# A comparison of volume per atom, formation energy and density in crystals that contain zirconium

For this report, 11 crystals that contain zirconium were studied. Their volume per atom, formation energy and density, as calculated with PBEsol in the unnamed code, are shown in the table. The mean atomic mass does not come from the calculations, since it is fixed by the chemical formula.

| crystal | mean atomic mass (u) | volume per atom (Å³) | formation energy (eV/atom) | density (g/cm³) |
|---|---|---|---|---|
| ZrHfTi2O8 (I-4m2) | 41.12 | 12.1 | -3.24 | 5.64 |
| Zr2Hf4SiGeO16 (P-4m2) | 52.21 | 12.2 | -3.05 | 7.11 |
| ZrHfTi2N2 (Amm2) | 65.58 | 13.7 | -1.40 | 7.95 |
| ZrHfPb2O6 (Amm2) | 78.01 | 14.3 | -2.55 | 9.04 |
| ZrTiNi2 (Heusler) | 64.12 | 14.5 | -0.34 | 7.32 |
| Ba4Zr3HfO12 (P4/mmm) | 59.67 | 14.6 | -3.39 | 6.81 |
| ZrNb2C (P6_3/mmc) | 72.26 | 16.0 | -0.33 | 7.51 |
| Zr4HfS10 (Immm) | 57.60 | 19.7 | -1.35 | 4.86 |
| ZrS2 (Pa-3) | 51.78 | 20.6 | -1.34 | 4.18 |
| ZrHf3 (Pmm2) | 156.67 | 21.8 | 0.00 | 11.92 |
| ZrHfSn (P-62m) | 129.47 | 22.0 | -0.48 | 9.79 |

The density and the mean atomic mass seem to follow each other: in most cases, a crystal with a higher density also has a higher mean atomic mass. ZrHfTi2O8 and Zr4HfS10 go against this tendency. ZrHfTi2O8 has the higher density of the two (5.64 g/cm³ against 4.86 g/cm³), but its mean atomic mass (41.12 u) is lower than that of Zr4HfS10 (57.60 u). Each atom in Zr4HfS10 occupies 19.7 Å³, while in ZrHfTi2O8 it occupies 12.1 Å³. Since density is the mean atomic mass over the volume per atom, this extra space makes Zr4HfS10 less dense than ZrHfTi2O8, even though its atoms are heavier. The highest density is found for ZrHf3 and the lowest for ZrS2, with values of 11.92 g/cm³ and 4.18 g/cm³.